Each row is one of 11 point defects in crystals that contain tungsten, and the columns give the density of states near the Fermi level and change in volume per atom. The numbers are calculated, using PBEsol as implemented in the unnamed plane-wave code.

<table>
<tr><th>crystal</th><th>crystal structure</th><th>defect</th><th>DOS within 0.4 eV of the Fermi level (states/eV per atom)</th><th>change in volume (%)</th></tr>
<tr><td>WB2</td><td>P6_3/mmc</td><td>Al-doped, cell of 48 atoms</td><td>0.28</td><td>2.550</td></tr>
<tr><td>TiTaW2</td><td>P2/m</td><td>6.25% Bi</td><td>0.98</td><td>1.576</td></tr>
<tr><td>Ta2WMoP4</td><td>Amm2</td><td>As-doped, cell of 24 atoms</td><td>0.34</td><td>0.900</td></tr>
<tr><td>WP2</td><td>C2/m</td><td>Se-doped, cell of 36 atoms</td><td>0.31</td><td>0.855</td></tr>
<tr><td>WMoC2</td><td>Pmm2</td><td>12.5% Nb</td><td>0.23</td><td>0.666</td></tr>
<tr><td>WN</td><td>WC type</td><td>5.56% B</td><td>0.47</td><td>0.476</td></tr>
<tr><td>W2MoSi6</td><td>C2/m</td><td>As-doped, cell of 45 atoms</td><td>0.14</td><td>0.476</td></tr>
<tr><td>WP</td><td>WC type</td><td>S-doped, cell of 36 atoms</td><td>0.37</td><td>−0.044</td></tr>
<tr><td>TiWSi2Ge2</td><td>F222</td><td>16.7% V</td><td>0.41</td><td>−0.476</td></tr>
<tr><td>ReW6</td><td>C2/m</td><td>4.17% V</td><td>0.61</td><td>−0.601</td></tr>
<tr><td>TaW2Mo2C5</td><td>P3m1</td><td>25% Mn</td><td>0.34</td><td>−2.219</td></tr>
</table>

The change in volume per atom spans from −2.219 % for TaW2Mo2C5 with 25% Mn up to 2.550 % for Al-doped WB2. The density of states near the Fermi level and the change in volume per atom seem unrelated for these crystals, at least in any way the table makes clear.